Point defects in crystals that contain gallium: maximum gap near the Fermi level and distance to the site's neighbours

This table holds calculated values for 6 point defects in crystals that contain gallium. It gives their maximum gap near the Fermi level and distance to the site's neighbours. PBE in ABINIT 10.8.3 was used.

```json
[
  {"crystal": "Al3GaB2P6", "crystal structure": "Cm", "defect": "Sn-doped, cell of 36 atoms", "max. gap near the Fermi level (eV)": 0.7, "mean distance to neighbours (Å)": 2.4862},
  {"crystal": "Al2GaInP4", "crystal structure": "P-4m2", "defect": "12.5% Bi", "max. gap near the Fermi level (eV)": 0.9, "mean distance to neighbours (Å)": 2.6633},
  {"crystal": "GaAlN2", "crystal structure": "P3m1", "defect": "12.5% C", "max. gap near the Fermi level (eV)": 1.1, "mean distance to neighbours (Å)": 2.0284},
  {"crystal": "AlGa3As2P2", "crystal structure": "Pm", "defect": "16.7% Si, +1.6% biaxial strain in the (001) plane", "max. gap near the Fermi level (eV)": 0.8, "mean distance to neighbours (Å)": 2.3504},
  {"crystal": "InGaZnO4", "crystal structure": "R3m", "defect": "25% F", "max. gap near the Fermi level (eV)": 0.9, "mean distance to neighbours (Å)": 2.3975},
  {"crystal": "GaBP2", "crystal structure": "P-4m2", "defect": "Zn-doped, cell of 32 atoms", "max. gap near the Fermi level (eV)": 0.2, "mean distance to neighbours (Å)": 2.3013}
]
```

The maximum gap near the Fermi level ranges from 0.2 eV for Zn-doped GaBP2 to 1.1 eV for GaAlN2 with 12.5% C. In this table, the distance to the site's neighbours does not follow the maximum gap near the Fermi level in any clear way.